# Calculated Poisson's ratio, linear thermal expansion coefficient at 300 K and Debye temperature of crystals that contain sulfur

With PBEsol in Quantum ESPRESSO, the Poisson's ratio, linear thermal expansion coefficient at 300 K and Debye temperature were calculated for 12 crystals that contain sulfur, and the table collects the results.

| crystal | Poisson's ratio | linear thermal expansion at 300 K (×10⁻⁶/K) | elastic Debye temperature (K) |
|---|---|---|---|
| CdHgSeS (P3m1) | 0.3764 | 3 | 169.09 |
| PdS (P4_2/mmc) | 0.4183 | 4 | 228.98 |
| Zn2SO (P-4m2) | 0.3497 | 6 | 361.89 |
| HfS (WC type) | 0.2457 | 7 | 404.63 |
| Hf2SiGeS2 (P-4m2) | 0.2242 | 8 | 429.64 |
| Y2SeS (P4/mmm) | 0.3138 | 12 | 323.09 |
| Ba3SrS4 (Pm-3m) | 0.2588 | 14 | 269.24 |
| Ca5Se4S (Immm) | 0.2260 | 14 | 354.01 |
| KLaS2 (R-3m) | 0.2527 | 16 | 282.08 |
| CaMg3S4 (Pm-3m) | 0.2224 | 16 | 533.18 |
| Na2S (antifluorite) | 0.2430 | 26 | 362.93 |
| K8Se3S (Pm-3m) | 0.2893 | 26 | 202.70 |

No crystal in the table exceeds the Poisson's ratio of PdS (0.4183), and none falls below that of CaMg3S4 (0.2224). Where the Debye temperature is higher, the Poisson's ratio is mostly lower. An exception is Zn2SO: its Debye temperature is higher than that of Ba3SrS4 (361.89 K against 269.24 K), yet its Poisson's ratio is higher (0.3497 against 0.2588). Although the Debye temperature of Zn2SO (361.89 K) is close to that of Na2S (362.93 K), their Poisson's ratio differs clearly: 0.3497 against 0.2430.